Change in volume per atom, density of states near the Fermi level and distance to the site's neighbours of point defects in crystals that contain ruthenium

All values below are calculated results, not measurements: change in volume per atom, density of states near the Fermi level and distance to the site's neighbours of 17 point defects in crystals that contain ruthenium, obtained with HSE06 using the unnamed code.

| crystal | crystal structure | defect | change in volume (%) | DOS within 0.4 eV of the Fermi level (states/eV per atom) | mean distance to neighbours (Å) |
|---|---|---|---|---|---|
| NbRu3 | Cu3Au type | 16.7% Co | -2.714 | 0.8 | 2.696 |
| Ru2B3 | P6_3/mmc | Fe-doped, cell of 40 atoms | -1.036 | 0.2 | 2.101 |
| RuSi | CsCl type | Mn-doped, cell of 32 atoms | -1.002 | 0.1 | 2.437 |
| TiRu | CsCl type | Fe-doped, cell of 32 atoms | -0.587 | 0.2 | 2.618 |
| Nb3Ru | P4/mmm | Ti-doped, cell of 32 atoms | -0.341 | 0.5 | 2.779 |
| Mg2Ga3Ru | R-3m | Zn-doped, cell of 24 atoms | -0.284 | 0.3 | 2.815 |
| Al6Ni3PtRu2 | P4/mmm | 8.33% Ge | 0.470 | 0.2 | 2.733 |
| Al6CoRh2Ru3 | Cmmm | Ir-doped, cell of 48 atoms | 0.556 | 0.3 | 2.595 |
| Ta4Ru3W | I4/mmm | Zr-doped, cell of 32 atoms | 0.566 | 0.5 | 2.773 |
| AlRu | CsCl type | As-doped, cell of 32 atoms | 1.012 | 0.4 | 2.745 |
| Al3Ru4Mo | I4/mmm | Ag-doped, cell of 32 atoms | 1.026 | 0.2 | 2.691 |
| NbAlRu2 | Heusler | Cd-doped, cell of 32 atoms | 1.049 | 0.2 | 2.726 |
| Ru | hcp | Hf-doped, cell of 36 atoms | 1.439 | 0.6 | 2.722 |
| VRu | CsCl type | Nb-doped, cell of 32 atoms | 1.905 | 0.7 | 2.780 |
| BaRuO3 | P6_3/mmc | Sb-doped, cell of 30 atoms | 2.599 | 0.4 | 1.981 |
| Sr2RuO4 | I4/mmm | P-doped, cell of 35 atoms | 4.120 | 0.2 | 2.071 |
| RuO2 | Pa-3 | 25% Bi | 14.432 | 0.3 | 2.337 |

Knowing the distance to the site's neighbours of a crystal here tells you little about its change in volume per atom. The largest change in volume per atom in the table belongs to RuO2 with 25% Bi (14.432 %), the smallest to NbRu3 with 16.7% Co (-2.714 %).